## A table of surface energy and mean nearest-neighbour distance for films with (311) faces

The table gives calculated surface energy and mean nearest-neighbour distance for 9 films with (311) faces. The calculations were done in LAMMPS at the MEAM level.

```
crystal     crystal structure    film  surface energy (J/m²)  mean nearest-neighbour distance (Å)
Ir(311)                   fcc   6.9 Å                   3.10                               2.7063
Pd(311)                   fcc  10.5 Å                   1.73                               2.7003
Rh(311)                   fcc   4.6 Å                   2.95                               2.6828
Fe3Pt(311)         Cu3Au type   5.5 Å                   2.72                               2.5305
Cu3Pt(311)         Cu3Au type   6.6 Å                   1.67                               2.5126
MnNi3(311)         Cu3Au type   4.2 Å                   2.00                               2.4195
NiCu2(311)           fluorite  11.4 Å                   1.21                               2.3593
V(311)                    bcc   5.9 Å                   2.67                               2.3481
CoCu2(311)           fluorite   4.9 Å                   0.47                               2.3441
```

The surface energy ranges from 0.47 J/m² for CoCu2(311) up to 3.10 J/m² for Ir(311). In general, the mean nearest-neighbour distance and the surface energy go up together, although not in every case. Cu3Pt(311) and V(311) depart from this pattern. The mean nearest-neighbour distance is larger for Cu3Pt(311) (2.5126 Å) than for V(311) (2.3481 Å), yet the surface energy of Cu3Pt(311), at 1.67 J/m², is lower than the 2.67 J/m² found for V(311).